Crystals of space group P4_2/mmc and their calculated density of states near the Fermi level and mean nearest-neighbour distance

The density of states near the Fermi level and mean nearest-neighbour distance of the 10 crystals of space group P4_2/mmc in the following table are calculated values, obtained with PBEsol as implemented in VASP. The mean atomic mass listed in the table is not a result of the calculations but follows directly from the chemical formula.

```json
[
  {"crystal": "KPbAs", "DOS within 0.2 eV of the Fermi level (states/eV per atom)": 0.6, "mean nearest-neighbour distance (Å)": 2.96, "mean atomic mass (u)": 107.1},
  {"crystal": "YPtBi", "DOS within 0.2 eV of the Fermi level (states/eV per atom)": 0.5, "mean nearest-neighbour distance (Å)": 2.92, "mean atomic mass (u)": 164.3},
  {"crystal": "NaPbAs", "DOS within 0.2 eV of the Fermi level (states/eV per atom)": 0.3, "mean nearest-neighbour distance (Å)": 2.78, "mean atomic mass (u)": 101.7},
  {"crystal": "SnS", "DOS within 0.2 eV of the Fermi level (states/eV per atom)": 0.5, "mean nearest-neighbour distance (Å)": 2.67, "mean atomic mass (u)": 75.4},
  {"crystal": "LiPbAs", "DOS within 0.2 eV of the Fermi level (states/eV per atom)": 0.2, "mean nearest-neighbour distance (Å)": 2.62, "mean atomic mass (u)": 96.4},
  {"crystal": "W3Mo", "DOS within 0.2 eV of the Fermi level (states/eV per atom)": 0.4, "mean nearest-neighbour distance (Å)": 2.58, "mean atomic mass (u)": 161.9},
  {"crystal": "CuSe", "DOS within 0.2 eV of the Fermi level (states/eV per atom)": 0.3, "mean nearest-neighbour distance (Å)": 2.39, "mean atomic mass (u)": 71.3},
  {"crystal": "NiSe", "DOS within 0.2 eV of the Fermi level (states/eV per atom)": 0.4, "mean nearest-neighbour distance (Å)": 2.30, "mean atomic mass (u)": 68.8},
  {"crystal": "GeH", "DOS within 0.2 eV of the Fermi level (states/eV per atom)": 0.3, "mean nearest-neighbour distance (Å)": 2.06, "mean atomic mass (u)": 36.8},
  {"crystal": "CoO", "DOS within 0.2 eV of the Fermi level (states/eV per atom)": 1.1, "mean nearest-neighbour distance (Å)": 1.85, "mean atomic mass (u)": 37.5}
]
```

There is a general tendency for the mean nearest-neighbour distance to be larger in crystals whose mean atomic mass is higher. The tendency does not hold for every pair. W3Mo has the higher mean atomic mass (161.9 u against 101.7 u for NaPbAs), yet its mean nearest-neighbour distance of 2.58 Å is smaller than that of NaPbAs, at 2.78 Å. In the series LiPbAs 2.62 Å, NaPbAs 2.78 Å, KPbAs 2.96 Å, each step down the group brings an increase in the mean nearest-neighbour distance. Among the entries, KPbAs has the largest mean nearest-neighbour distance at 2.96 Å, while CoO has the smallest, at 1.85 Å.